Calculated band gap and elastic constant C33 for crystals of three elements

The table below lists the band gap and elastic constant C33 of 10 crystals of three elements, which I calculated with LDA in CP2K. Measured band gaps are usually larger than those calculated with LDA.

| crystal | structure | band gap (eV) | C33 (GPa) |
|---|---|---|---|
| NaInI4 | P3m1 | 0.0 | 33 |
| GaIn2Sb3 | I-4m2 | 0.0 | 72 |
| GaInS2 | P4/mmm | 0.0 | 133 |
| SiSnSb2 | R3m | 0.0 | 21 |
| ScSbSe3 | R3m | 0.6 | 62 |
| B3SbAs2 | I-4m2 | 0.9 | 256 |
| Al2InSb3 | I-4m2 | 0.9 | 79 |
| Si2PbC3 | I-4m2 | 1.2 | 305 |
| CdHgI4 | P-4m2 | 1.4 | 19 |
| Al3GaH12 | R-3m | 1.6 | 88 |

I split the table: the 4 crystals that contain indium average 0.2 eV in band gap, the remaining ones 0.9 eV. Set side by side, the band gaps and elastic constants C33 of these crystals show no clear pattern.